Computed mean nearest-neighbour distance and density of crystals of space group P-4m2

We calculated the mean nearest-neighbour distance and density of 12 crystals of space group P-4m2. The method was PET-OMat-S, and the program was UPET. The results are in the table. The mean atomic mass in the table followed directly from each formula.

```
crystal,mean nearest-neighbour distance (Å),density (g/cm³),mean atomic mass (u)
AlSbP2,2.47,3.47,52.67
CaCdO2,2.25,4.38,46.12
Zn3CdSe4,2.52,5.17,78.05
Ga2O3,2.05,5.29,37.49
MgZn2HgTe4,2.73,5.53,108.26
Mn2Al2CoNiSi2,2.43,6.24,42.20
Zr3HfO8,2.07,6.99,48.35
LaTaO4,2.17,8.35,63.98
Co2CuAg3Sn2,2.73,9.54,92.81
Hf2NiPtGe2,2.59,11.50,126.00
MnFeNi3Pt3,2.60,13.72,109.01
Ni3Pt3Sn2,2.73,13.86,124.84
```

A larger mean nearest-neighbour distance generally went with a higher mean atomic mass. This was a tendency, not a strict rule. Compare MgZn2HgTe4 with Hf2NiPtGe2. The mean nearest-neighbour distance of MgZn2HgTe4 was 2.73 Å, that of Hf2NiPtGe2 was 2.59 Å. The mean atomic mass came to 108.26 u and 126.00 u. So the mean atomic mass of MgZn2HgTe4 was lower, against the tendency. The same happened with Mn2Al2CoNiSi2 and Zr3HfO8. Mn2Al2CoNiSi2 had a larger mean nearest-neighbour distance (2.43 Å for Mn2Al2CoNiSi2, 2.07 Å for Zr3HfO8). But its mean atomic mass was lower, at 42.20 u compared with 48.35 u.

Not all of these crystals are known to be makeable. Some exist only as calculations.